For 12 films that contain cadmium, the band gap and electron affinity given in the table were obtained from PBE calculations performed with VASP. Prior to these calculations, all structures were relaxed with PBEsol.

```
crystal             crystal structure    film  band gap (eV)  electron affinity (eV)
CdSnO3(0001)                      R-3   5.0 Å           2.02                     4.0
Cd3TeSeS(11-20)                  P3m1   4.3 Å           2.02                     3.6
CdTe(110)                 zinc blende   4.6 Å           2.00                     3.3
Mg2ZnCdO4(11-20)                 P3m1   5.0 Å           1.85                     3.8
Zn2Cd3Se2S3(11-20)                R3m   6.1 Å           1.85                     3.9
CdSe(11-20)                  wurtzite   6.5 Å           1.82                     4.0
ZnCdSe2(010)                       Cm   8.3 Å           1.81                     4.0
Mg3Cd2O5(010)                    Immm   4.4 Å           1.68                     3.4
Mg2CdO3(110)                   I4/mmm   4.4 Å           1.42                     3.2
ZnCd2SeS2(010)                   Imm2  18.2 Å           1.38                     4.3
NaLaCd4P4(100)                   P2/m  21.0 Å           0.95                     3.3
CdGeP2(110)                     I-42d   6.1 Å           0.61                     4.8
```

Within this table, the band gap and the electron affinity show no clear relation to each other.